## Density and mean nearest-neighbour distance for a set of crystals of space group Amm2 that contain arsenic

This table gives the density and mean nearest-neighbour distance of 11 crystals of space group Amm2 that contain arsenic, as obtained from SevenNet-l3i5 calculations carried out in SevenNet. The column with the mean atomic mass contains no calculated values. These follow from the formula of each crystal.

```
crystal       mean atomic mass (u)  density (g/cm³)  mean nearest-neighbour distance (Å)
In4Sb3As                     112.4              5.4                                2.783
In3BiAs3P                    101.1              5.5                                2.681
Ga4Sb3As                      89.9              5.4                                2.580
CdGeAs2                       83.7              5.2                                2.517
AlGaIn2As4                    78.3              4.9                                2.550
Ga4SbAs3                      78.2              5.2                                2.510
Mn3FeRu2As3                   72.0              8.4                                2.437
Ga4As3P                       66.8              4.8                                2.433
Al4SbAs3                      56.8              3.7                                2.524
Al10GaInAs12                  56.4              3.9                                2.489
Mg10AlAs                      28.7              2.2                                3.059
```

Looking down the table, one sees that the density mostly follows the mean atomic mass: crystals with a higher mean atomic mass usually have a higher density. The trend does not hold for CdGeAs2 and Mn3FeRu2As3. Although CdGeAs2 has the higher mean atomic mass of the two (83.7 u against 72.0 u), its density is lower than that of Mn3FeRu2As3 (5.2 g/cm³ against 8.4 g/cm³).

The atoms of CdGeAs2 are heavier on average, yet it is less dense than Mn3FeRu2As3. They occupy more space (26.984 Å³ against 14.238 Å³ per atom), and density is mean atomic mass over volume per atom. The highest density in the table belongs to Mn3FeRu2As3, with 8.4 g/cm³, and the lowest density to Mg10AlAs, with 2.2 g/cm³.